Computed Fermi velocity and density of states near the Fermi level for a set of crystals of space group P-6m2

For 8 crystals of space group P-6m2 we collect here the Fermi velocity and density of states near the Fermi level, obtained from calculations with r2SCAN+rVV10 in VASP 6.6.1. The crystal structures had been relaxed beforehand with PBEsol. The mean atomic mass is not a result of the calculations. It follows directly from the chemical formula.

```
crystal  mean Fermi velocity (×10⁵ m/s)  DOS within 0.2 eV of the Fermi level (states/eV per atom)  mean atomic mass (u)
Ti2SiPb                            2.93                                                       0.54                    83
NbMoN2                             4.95                                                       0.44                    54
CrWN2                              2.28                                                       0.63                    66
SrAlGe                             6.31                                                       0.37                    62
Fe2AsCl                            1.84                                                       1.19                    56
Fe2AsI                             2.42                                                       1.02                    78
SrGeSn                             7.35                                                       0.41                    93
Co3Rh                              3.89                                                       0.78                    70
```

Of the crystals in the table, SrGeSn has the highest Fermi velocity, at 7.35 ×10⁵ m/s, and Fe2AsCl the lowest, at 1.84 ×10⁵ m/s. On the whole, the Fermi velocity is lower in crystals whose density of states near the Fermi level is higher, although not in every case. The tendency breaks down for Fe2AsI and CrWN2: Fe2AsI has the higher density of states near the Fermi level of the two (1.02 states/eV per atom against 0.63 states/eV per atom), yet its Fermi velocity (2.42 ×10⁵ m/s) is higher than that of CrWN2 (2.28 ×10⁵ m/s).